Point defects in crystals that contain tellurium: distance to the site's neighbours and change in volume per atom

The following table gives distance to the site's neighbours and change in volume per atom for 9 point defects in crystals that contain tellurium, as calculated by VASP at the PBE level.

| crystal | crystal structure | defect | mean distance to neighbours (Å) | change in volume (%) |
|---|---|---|---|---|
| Mg2ZnCd3Te6 | C222 | 16.7% Sb | 2.780 | -0.2 |
| CdHg6Te5Se2 | R3m | 6.67% Sb | 2.766 | -0.3 |
| Cd2TeSe | Cm | 16.7% Sb | 2.798 | 1.4 |
| Zn6TeS5 | P3m1 | Cu-doped, cell of 36 atoms | 2.339 | -1.3 |
| HgZnTe2 | P3m1 | 5.56% P | 2.413 | -2.6 |
| Mg3Cd5Te8 | Amm2 | Au-doped, cell of 32 atoms | 2.762 | -1.0 |
| Cd3Hg2Te5 | R3m | Zn-doped, cell of 30 atoms | 2.712 | -1.3 |
| Zn6Te5S | Cm | Cd-doped, cell of 36 atoms | 2.825 | 1.2 |
| Cd4HgTe5 | R3m | Ga-doped, cell of 30 atoms | 2.800 | 0.0 |

Crystals with a larger change in volume per atom tend to have a larger distance to the site's neighbours. Cd2TeSe with 16.7% Sb departs from the tendency relative to Cd-doped Zn6Te5S: change in volume per atom 1.4 % against 1.2 %, distance to the site's neighbours 2.798 Å against 2.825 Å. Its distance to the site's neighbours is thus smaller although its change in volume per atom is larger.